Computed elastic constant C13, elastic constant C12 and estimated Vickers hardness in crystals of three elements

This table holds 11 crystals of three elements. The elastic constant C13, elastic constant C12 and estimated Vickers hardness shown for each were calculated with PET-OMat-S in UPET.

```
crystal   structure  C13 (GPa)  C12 (GPa)  estimated Vickers hardness (GPa)
Si4SnC5         I-4     114.27       79.8                                23
Al4PN3         P3m1      91.44       77.4                                12
Si11GeC2        R3m      51.71       50.7                                 9
GaAlP2          R3m      36.87       46.5                                 7
Ga7As3P4        R3m      29.88       38.4                                 7
Al6SbP5        P3m1      36.73       51.1                                 6
AlInP2        P-4m2      54.11       31.0                                 6
In8P3N5        P3m1      58.94       55.9                                 5
GaIn4P5         R3m      30.86       38.7                                 5
In7As6P          R3      25.69       31.4                                 4
In5Sb4P         R3m      21.08       28.8                                 3
```

A higher estimated Vickers hardness tends to come with a higher elastic constant C13 here, although the pattern is not strict. Among the exceptions I count Ga7As3P4 and In8P3N5. Here the crystal with the higher estimated Vickers hardness, Ga7As3P4 (7 GPa against 5 GPa), has the lower elastic constant C13 (29.88 GPa against 58.94 GPa). I also find an exception in GaAlP2 and AlInP2. With a higher estimated Vickers hardness than AlInP2 (7 GPa versus 6 GPa), GaAlP2 still has a lower elastic constant C13, 36.87 GPa versus 54.11 GPa. The estimated Vickers hardness ranges from 3 GPa for In5Sb4P up to 23 GPa for Si4SnC5. A mean estimated Vickers hardness of 5 GPa holds for the 5 crystals that contain indium, and one of 11 GPa for all others.